Computed formation energy, volume per atom and density of crystals that contain nitrogen

For 11 crystals that contain nitrogen, the formation energy, volume per atom and density were computed at the PBE level with the unnamed code. The values are given in the table.

```
crystal            formation energy (eV/atom)  volume per atom (Å³)  density (g/cm³)
ZrHf3CN3 (R3m)                         −1.543                  12.1           11.700
Zr2HfTa3N6 (Pmm2)                      −1.274                  11.3           12.048
ZrTiCrN3 (P3m1)                        −1.242                  10.1            6.359
Ta6C2N (P312)                          −0.724                  13.8           15.061
TaV2WCN3 (P3m1)                        −0.640                   9.8           11.047
Al2InBN4 (P3m1)                        −0.563                  10.7            4.550
VMoN2 (P4/mmm)                         −0.473                   9.6            7.590
ScGaIn2N4 (Cm)                         −0.417                  14.6            5.711
AlIn3P2N2 (Imm2)                       −0.088                  19.6            4.875
In8PN7 (Cm)                             0.145                  17.2            6.331
InBN2 (P3m1)                            0.245                  10.7            5.946
```

The calculations placed Ta6C2N at the top of the range in density, with 15.061 g/cm³, and Al2InBN4 at the bottom, with 4.550 g/cm³. The formation energy tended to fall as the density rose. The tendency did not hold for In8PN7 compared with Al2InBN4: with a higher density (6.331 g/cm³ against 4.550 g/cm³), In8PN7 had a higher formation energy, 0.145 eV/atom against −0.563 eV/atom. Ta6C2N and ZrHf3CN3 also departed from the trend. Although the density of Ta6C2N (15.061 g/cm³) was higher than that of ZrHf3CN3 (11.700 g/cm³), the formation energy of Ta6C2N was higher, at −0.724 eV/atom compared with −1.543 eV/atom. The formation energy of ZrTiCrN3 (−1.242 eV/atom) and that of In8PN7 (0.145 eV/atom) differed clearly, although their density was nearly the same, at 6.359 g/cm³ and 6.331 g/cm³. The 3 crystals that contain tantalum had a mean density of 12.719 g/cm³, compared with 6.633 g/cm³ for the others.